**Point defects in crystals that contain oxygen compared by maximum atomic spin moment and maximum gap near the Fermi level**

Each row gives the calculated maximum atomic spin moment and maximum gap near the Fermi level of one of 9 point defects in crystals that contain oxygen (LAK, VASP 6.6.1). Each structure was first relaxed with r2SCAN.

| crystal | crystal structure | defect | max. spin moment of an atom (μB) | max. gap near the Fermi level (eV) |
|---|---|---|---|---|
| KReO4 | I4_1/a | Sr-doped, cell of 24 atoms | 0.360 | 3.8 |
| MgO | rock salt | Mg vacancy, cell of 31 atoms | 0.184 | 6.0 |
| YNbO4 | C2/c | Y-on-Nb antisite, cell of 24 atoms | 0.529 | 3.2 |
| Na3SbO4 | P2/c | 6.25% N | 0.610 | 1.7 |
| Mg2V2O7 | P-1 | 7.14% As | 0.910 | 0.9 |
| SiO2 | P3_221 | B-doped, cell of 27 atoms | 0.280 | 6.1 |
| TaVO5 | P4/nmm | Sn-doped, cell of 28 atoms | 0.085 | 2.6 |
| TiNbSbO6 | P-1 | 4.17% N | 0.589 | 1.6 |
| GeSn3O8 | Immm | Sn vacancy (site 2 of 2), cell of 23 atoms | 0.722 | 0.9 |

Where the maximum gap near the Fermi level is larger, the maximum atomic spin moment tends to be smaller. The trend fails for Sr-doped KReO4 against Sn-doped TaVO5. With the larger maximum gap near the Fermi level (3.8 eV against 2.6 eV), Sr-doped KReO4 has the larger maximum atomic spin moment (0.360 μB against 0.085 μB).